Calculated maximum atomic spin moment, degree of spin polarisation near the Fermi level and mean nearest-neighbour distance for crystals of four elements

The table lists maximum atomic spin moment, degree of spin polarisation near the Fermi level and mean nearest-neighbour distance for 11 crystals of four elements. All values were calculated with PBE in VASP 6.6.1.

```json
[
  {"crystal": "MgCo2Sn2S2", "structure": "C2/m", "max. spin moment of an atom (μB)": 0.5, "degree of spin polarisation (%)": 5.71, "mean nearest-neighbour distance (Å)": 2.4098},
  {"crystal": "TiNbCrN3", "structure": "Imm2", "max. spin moment of an atom (μB)": 2.3, "degree of spin polarisation (%)": 6.33, "mean nearest-neighbour distance (Å)": 2.0916},
  {"crystal": "Na2Mn2BiAs", "structure": "P4mm", "max. spin moment of an atom (μB)": 3.7, "degree of spin polarisation (%)": 22.99, "mean nearest-neighbour distance (Å)": 2.8180},
  {"crystal": "TiFeCoCu", "structure": "P4mm", "max. spin moment of an atom (μB)": 1.9, "degree of spin polarisation (%)": 45.69, "mean nearest-neighbour distance (Å)": 2.5155},
  {"crystal": "NbFePb2O6", "structure": "P4/mmm", "max. spin moment of an atom (μB)": 3.5, "degree of spin polarisation (%)": 48.62, "mean nearest-neighbour distance (Å)": 2.1307},
  {"crystal": "LaNi2BO6", "structure": "R32", "max. spin moment of an atom (μB)": 0.7, "degree of spin polarisation (%)": 55.27, "mean nearest-neighbour distance (Å)": 1.7674},
  {"crystal": "NdAuIrSi3", "structure": "P-6m2", "max. spin moment of an atom (μB)": 3.1, "degree of spin polarisation (%)": 61.13, "mean nearest-neighbour distance (Å)": 2.6568},
  {"crystal": "AlCoCuIr", "structure": "F-43m", "max. spin moment of an atom (μB)": 1.0, "degree of spin polarisation (%)": 66.23, "mean nearest-neighbour distance (Å)": 2.5454},
  {"crystal": "MnZn2CdO4", "structure": "Pm", "max. spin moment of an atom (μB)": 4.2, "degree of spin polarisation (%)": 72.93, "mean nearest-neighbour distance (Å)": 2.0353},
  {"crystal": "Ce2Al2SiGe", "structure": "Imm2", "max. spin moment of an atom (μB)": 0.8, "degree of spin polarisation (%)": 78.42, "mean nearest-neighbour distance (Å)": 2.6932},
  {"crystal": "LaTaVO6", "structure": "P312", "max. spin moment of an atom (μB)": 1.0, "degree of spin polarisation (%)": 100.00, "mean nearest-neighbour distance (Å)": 2.0125}
]
```

Na2Mn2BiAs has the largest mean nearest-neighbour distance in the table, 2.8180 Å. LaNi2BO6 has the smallest mean nearest-neighbour distance, 1.7674 Å. No clear link between maximum atomic spin moment and mean nearest-neighbour distance appears here.